### Calculated values of elastic constant C11 and volume per atom across crystals of three elements

The data set covers 13 crystals of three elements. For each of them the elastic constant C11 and volume per atom were calculated in the unnamed plane-wave code with PBEsol, and the results are listed in the table.

| crystal | C11 (GPa) | volume per atom (Å³) |
|---|---|---|
| Sc3TiN4 (Pm-3m) | 487.77 | 10.6 |
| Co3IrSi4 (R3) | 381.94 | 11.3 |
| NbCo2Ru (P4/mmm) | 388.86 | 12.5 |
| HfVN2 (R3m) | 299.62 | 12.5 |
| Mo2AlC (P-6m2) | 371.49 | 12.9 |
| Ti7NbC4 (R3m) | 272.35 | 13.1 |
| BaReF6 (R-3m) | 82.49 | 14.7 |
| SiGeO4 (F-43m) | 159.94 | 18.9 |
| YPtGe (half-Heusler) | 160.25 | 21.5 |
| Ga4In3P7 (R3m) | 134.56 | 22.3 |
| ZrHfS4 (I-4m2) | 223.64 | 22.8 |
| La3GaO (Pm-3m) | 144.32 | 24.1 |
| PtTeS (F-43m) | 66.33 | 24.7 |

The elastic constant C11 ranges from 66.33 GPa for PtTeS up to 487.77 GPa for Sc3TiN4. Looking at the volume per atom and the elastic constant C11 side by side, one tends to fall as the other rises: a larger volume per atom mostly comes with a lower elastic constant C11. An example that runs the other way is ZrHfS4, whose volume per atom of 22.8 Å³ is larger than the 14.7 Å³ of BaReF6, while its elastic constant C11, 223.64 GPa, is higher than the 82.49 GPa found for BaReF6.